# Computed band gap, volume per atom and bulk modulus of crystals of space group P4/mmm that contain oxygen

This table lists the band gap, volume per atom and bulk modulus of 8 crystals of space group P4/mmm that contain oxygen, as calculated with PBEsol in VASP. No calculation is involved in the mean atomic mass, which is taken from the formula. Measured band gaps are usually larger than those calculated with PBEsol.

```
crystal    band gap (eV)  volume per atom (Å³)  mean atomic mass (u)  bulk modulus (GPa)
Zr2CO               0.00                  12.2                    53               236.8
LuYAl2O6            2.90                   9.8                    41               218.8
LiAlO2              3.93                   7.5                    16               198.5
Ba2NbVO6            0.00                  13.0                    51               160.8
YMgNO               0.97                  12.5                    36               157.5
Sr2NbSnO6           0.00                  13.4                    48               124.5
SrMgO2              1.81                  13.9                    36               112.2
SrCa2PbO            0.00                  23.8                    78                53.0
```

The table shows a tendency for a higher mean atomic mass to go along with a smaller band gap. Not every pair follows this. For LuYAl2O6, the mean atomic mass is higher than for YMgNO (41 u against 36 u), but the band gap is larger (2.90 eV against 0.97 eV).